Each of the 16 crystals of space group P31m in the table was calculated with PET-OMAD-S using UPET, and the columns give their elastic constant C12 and Poisson's ratio.

```
crystal      C12 (GPa)  Poisson's ratio
ZnHg5Te6            38             0.36
Ca6Bi3Br2Cl         18             0.38
AlGa2In3As6         44             0.29
NbV5C3             114             0.32
TaWCN              198             0.23
GaIn5P6             49             0.29
GaIn5As6            42             0.30
Ta5NbC3            111             0.30
HfTaN              133             0.27
TiTaN              140             0.27
Mg5ZnTe6            30             0.35
AlGa2In3P6          51             0.29
TaNbCN             166             0.26
Zn6Te2SeS3          45             0.30
Ti5NbC3             71             0.29
In6PN5              89             0.33
```

The highest Poisson's ratio in the table belongs to Ca6Bi3Br2Cl (0.38), the lowest to TaWCN (0.23). There is a general tendency in the table for the Poisson's ratio to be lower when the elastic constant C12 is higher.

NbV5C3 and AlGa2In3As6 show that the rule can fail. The elastic constant C12 is higher for NbV5C3 (114 GPa) than for AlGa2In3As6 (44 GPa), whereas the Poisson's ratio is higher for NbV5C3 (0.32) than for AlGa2In3As6 (0.29). The 5 crystals that contain tantalum have a mean Poisson's ratio of 0.27, compared with 0.32 for the rest.